## Films that contain silicon: work function and density of states near the Fermi level

Calculated work function and density of states near the Fermi level are given for 8 films that contain silicon. The calculations used PBE and were run in Quantum ESPRESSO. The crystal structures had been relaxed with PBEsol before these calculations.

```
crystal       crystal structure                    film  work function (eV)  DOS within 0.2 eV of the Fermi level (states/eV per atom)
TiSi(100)                  Pnma                  12.9 Å                2.93                                                      0.530
ZrTiSi2(010)                  –  8 Å, Zr at the surface                3.30                                                      0.732
HfTiSi2(010)                  –  8 Å, Hf at the surface                3.52                                                      0.698
ZrSi(001)                  Pnma                  10.6 Å                3.87                                                      0.688
WSiGe(110)                 I4mm                   9.2 Å                4.36                                                      0.585
NiSi(001)                  Pnma                   8.3 Å                4.41                                                      0.476
IrSi(001)                  Pnma                   9.4 Å                4.74                                                      0.510
CoNiSi4(101)             P4/mmm                   9.2 Å                5.01                                                      0.219
```

- At the upper end of the work function range is CoNiSi4(101) with 5.01 eV. At the lower end is TiSi(100) with 2.93 eV.
- A higher density of states near the Fermi level mostly goes with a smaller work function in this set.
- The tendency does not hold for HfTiSi2(010) compared with TiSi(100). With a higher density of states near the Fermi level (0.698 states/eV per atom, against 0.530 states/eV per atom for TiSi(100)), HfTiSi2(010) has a larger work function, 3.52 eV against 2.93 eV.
- Splitting the table by whether the crystals contain titanium gives mean work functions of 3.25 eV for those 3 crystals and 4.48 eV for the others.